# Films with (010) faces compared by band gap and surface energy relative to the bulk and H2

The following table brings together 7 films with (010) faces, with band gap and surface energy relative to the bulk and H2 for each, as calculated with PBEsol in the program VASP.

| crystal | crystal structure | film | band gap (eV) | surface energy against bulk and H2 (J/m²) |
|---|---|---|---|---|
| SiGe(010) | Cm | 5.9 Å, H-capped | 1.331 | 0.247 |
| SiSn(010) | Cm | 8.4 Å, H-capped | 0.921 | 0.230 |
| Si5Ge(010) | Imm2 | 17.4 Å, H-capped | 0.706 | 0.182 |
| Si3Ge(010) | Pmc2_1 | 13.4 Å, H-capped | 0.578 | 0.234 |
| Si3Sn(010) | Fmm2 | 19.2 Å, H-capped | 0.322 | 0.313 |
| Si7Sn(010) | Cmm2 | 19.0 Å, H-capped | 0.271 | 0.387 |
| SiGe2Sn(010) | Fmm2 | 14.8 Å, H-capped | 0.260 | 0.417 |

Of all the crystals listed, SiGe2Sn(010) has the highest surface energy relative to the bulk and H2, namely 0.417 J/m², and Si5Ge(010) the lowest, namely 0.182 J/m². The band gap and the surface energy relative to the bulk and H2 tend to pull in opposite directions: where the band gap is larger, the surface energy relative to the bulk and H2 is usually lower.

SiGe(010) and Si5Ge(010) go against the tendency: SiGe(010) has the larger band gap of the two (1.331 eV against 0.706 eV), while its surface energy relative to the bulk and H2 is higher (0.247 J/m² against 0.182 J/m²). The 4 crystals in the table that contain tin have a mean surface energy relative to the bulk and H2 of 0.337 J/m², compared with 0.221 J/m² for the rest.